Crystals that contain arsenic: formation energy, mean nearest-neighbour distance and band gap

Here we collect the formation energy, mean nearest-neighbour distance and band gap of 12 crystals that contain arsenic. Every value was calculated with r2SCAN, using VASP.

| crystal | formation energy (eV/atom) | mean nearest-neighbour distance (Å) | band gap (eV) |
|---|---|---|---|
| In2AsP (P4/mmm) | -0.11 | 2.792 | 0.0 |
| CaMgAsI (Pmm2) | -1.09 | 2.732 | 1.5 |
| Ca5Ga2As6 (Pbam) | -1.13 | 2.687 | 0.4 |
| Al3BiSbAs (P3m1) | -0.24 | 2.586 | 0.3 |
| AlIn2As3 (Pm) | -0.46 | 2.534 | 0.8 |
| Al3GaInAs5 (Pm) | -0.53 | 2.466 | 1.3 |
| IrPbAsP (P3m1) | -0.05 | 2.418 | 0.0 |
| AlGa3As3P (Amm2) | -0.51 | 2.411 | 1.4 |
| GaIn5As3N3 (Cm) | -0.10 | 2.250 | 0.0 |
| Cu2SiGeAs2S2 (R3m) | -0.32 | 2.249 | 0.0 |
| CsRb3As4O8 (Pm) | -1.67 | 2.034 | 4.2 |
| Nb2SbAsO10 (Pm) | -2.02 | 1.864 | 0.2 |

The band gap and the formation energy mostly pull in opposite directions here: a larger band gap usually comes with a lower formation energy. AlGa3As3P goes against this: its band gap is larger than that of Nb2SbAsO10 (1.4 eV against 0.2 eV), yet its formation energy is higher (-0.51 eV/atom against -2.02 eV/atom). These results do not show whether each crystal can be made. Some of them exist only on paper so far.